### Computed effective electron mass and density of crystals that contain oxygen

For 9 crystals that contain oxygen we calculated the effective electron mass and density with r2SCAN+D3(BJ) in VASP, and the results are gathered in the table below.

| crystal | structure | electron mass (mₑ) | density (g/cm³) |
|---|---|---|---|
| In2Ge2O7 | Fd-3m | 0.22 | 7.022 |
| SnO | Cmce | 0.31 | 6.315 |
| SnO2 | CdI2 type | 0.29 | 6.281 |
| ZnSn5O6 | P4mm | 0.38 | 6.101 |
| Cd2SO4 | P2/c | 0.37 | 4.726 |
| SiO2 | P4_2/mnm | 0.45 | 4.302 |
| MgSiO3 | Cmcm | 0.40 | 4.160 |
| As2PH5O10 | P-1 | 0.56 | 3.384 |
| MgH2O2 | P-3m1 | 0.45 | 2.515 |

The density and the effective electron mass broadly move in opposite directions here, with a higher density typically paired with a smaller effective electron mass. One exception to this is SnO, which has a higher density than SnO2 (6.315 g/cm³ against 6.281 g/cm³), yet its effective electron mass of 0.31 mₑ is larger than the 0.29 mₑ of SnO2. Of all the crystals in the table, As2PH5O10 has the largest effective electron mass at 0.56 mₑ, while In2Ge2O7 has the smallest at 0.22 mₑ.